Maximum gap near the Fermi level and maximum atomic spin moment of gallium-doped crystals

Below are 13 gallium-doped crystals. For each one, the table shows the maximum gap near the Fermi level and maximum atomic spin moment that come out of our HSE06 calculations in VASP. We don't relax the structures in these runs. That step uses PBE, a different method, and happens first.

| crystal | crystal structure | defect | max. gap near the Fermi level (eV) | max. spin moment of an atom (μB) |
|---|---|---|---|---|
| Si2SnO6 | C2 | Ga-doped, cell of 36 atoms | 4.49 | 0.166 |
| SiGeO4 | I-4 | Ga-doped, +2.25% biaxial strain in the (001) plane, cell of 24 atoms | 5.20 | 0.206 |
| Si3Ge3N8 | C2 | Ga-doped, cell of 28 atoms | 3.54 | 0.084 |
| ZnCdTe2 | P-4m2 | Ga-doped, cell of 32 atoms | 0.99 | 0.132 |
| Mg3Te2Se | P6_3mc | Ga-doped, cell of 36 atoms | 1.77 | 0.253 |
| SiO2 | I-42d | Ga-doped, +1% biaxial strain in the (001) plane, cell of 24 atoms | 6.48 | 0.173 |
| CdI2 | – | Ga-doped, sheet, cell of 36 atoms | 1.33 | 0.333 |
| Si2Ge3SnN8 | Pm | Ga-doped, cell of 28 atoms | 2.68 | 0.226 |
| Pb3TeSe2 | C2/m | Ga-doped, cell of 30 atoms | 0.52 | 0.203 |
| MgTe | wurtzite | Ga-doped, cell of 36 atoms | 1.50 | 0.236 |
| Zn2SiO4 | I-42d | Ga-doped, cell of 28 atoms | 3.67 | 0.177 |
| Si2GeO6 | C2 | Ga-doped, cell of 36 atoms | 5.34 | 0.242 |
| SnSiO4 | C222_1 | Ga-doped, cell of 24 atoms | 3.53 | 0.219 |

The maximum gap near the Fermi level runs from 0.52 eV for Ga-doped Pb3TeSe2 up to 6.48 eV for Ga-doped SiO2. In this table, maximum atomic spin moment and maximum gap near the Fermi level don't track each other in any clear way. With 0.206 μB for Ga-doped SiGeO4 and 0.203 μB for Ga-doped Pb3TeSe2, the maximum atomic spin moment barely differs, yet we get 5.20 eV and 0.52 eV for the maximum gap near the Fermi level. We get a mean maximum gap near the Fermi level of 4.37 eV for the 8 crystals that contain silicon and 1.22 eV for all the others.